The values below were calculated, not measured. They cover volume per atom, density, formation energy and minimum direct gap for 12 crystals that contain magnesium and were obtained with LAK in VASP.

```json
[
  {"crystal": "CsMgF3", "structure": "cubic perovskite", "volume per atom (Å³)": 14.8, "density (g/cm³)": 4.81, "formation energy (eV/atom)": -3.55, "minimum direct gap (eV)": 7.976},
  {"crystal": "MgSnB2O6", "structure": "R-3", "volume per atom (Å³)": 9.7, "density (g/cm³)": 4.48, "formation energy (eV/atom)": -2.60, "minimum direct gap (eV)": 4.918},
  {"crystal": "Mg2TiSnO6", "structure": "Pmm2", "volume per atom (Å³)": 13.4, "density (g/cm³)": 3.85, "formation energy (eV/atom)": -2.53, "minimum direct gap (eV)": 2.903},
  {"crystal": "Mg3CdO4", "structure": "P-4m2", "volume per atom (Å³)": 13.1, "density (g/cm³)": 3.96, "formation energy (eV/atom)": -2.50, "minimum direct gap (eV)": 2.346},
  {"crystal": "MgZn3O4", "structure": "Pmm2", "volume per atom (Å³)": 12.2, "density (g/cm³)": 4.84, "formation energy (eV/atom)": -2.08, "minimum direct gap (eV)": 1.868},
  {"crystal": "MgS", "structure": "rock salt", "volume per atom (Å³)": 17.6, "density (g/cm³)": 2.65, "formation energy (eV/atom)": -1.65, "minimum direct gap (eV)": 5.208},
  {"crystal": "Mg5SeS4", "structure": "I-4m2", "volume per atom (Å³)": 23.4, "density (g/cm³)": 2.34, "formation energy (eV/atom)": -1.64, "minimum direct gap (eV)": 4.096},
  {"crystal": "Mg3CdSeS3", "structure": "Amm2", "volume per atom (Å³)": 24.5, "density (g/cm³)": 3.05, "formation energy (eV/atom)": -1.44, "minimum direct gap (eV)": 2.784},
  {"crystal": "BaCaMg4As4", "structure": "P2/m", "volume per atom (Å³)": 25.7, "density (g/cm³)": 3.71, "formation energy (eV/atom)": -1.00, "minimum direct gap (eV)": 1.768},
  {"crystal": "MgZnSe2", "structure": "R-3m", "volume per atom (Å³)": 20.2, "density (g/cm³)": 5.08, "formation energy (eV/atom)": -0.89, "minimum direct gap (eV)": 1.341},
  {"crystal": "Mg2ZnTe3", "structure": "I-4m2", "volume per atom (Å³)": 33.2, "density (g/cm³)": 4.15, "formation energy (eV/atom)": -0.84, "minimum direct gap (eV)": 2.432},
  {"crystal": "K2MgH4", "structure": "I4/mmm", "volume per atom (Å³)": 15.4, "density (g/cm³)": 1.64, "formation energy (eV/atom)": -0.38, "minimum direct gap (eV)": 4.506}
]
```

In volume per atom, the table spanned 9.7 Å³ (MgSnB2O6) to 33.2 Å³ (Mg2ZnTe3). A tendency showed between formation energy and volume per atom: the two mostly rose together.

K2MgH4 and Mg3CdSeS3 did not fit the tendency. K2MgH4 had the higher formation energy, -0.38 eV/atom against -1.44 eV/atom, and still the smaller volume per atom, 15.4 Å³ against 24.5 Å³. Another exception was found for MgZn3O4 and CsMgF3. The formation energy of MgZn3O4 was higher (-2.08 eV/atom against -3.55 eV/atom for CsMgF3), but its volume per atom of 12.2 Å³ was smaller than the 14.8 Å³ of CsMgF3. A mean volume per atom of 12.1 Å³ was found for the 4 crystals that contain oxygen, and of 21.9 Å³ for the others.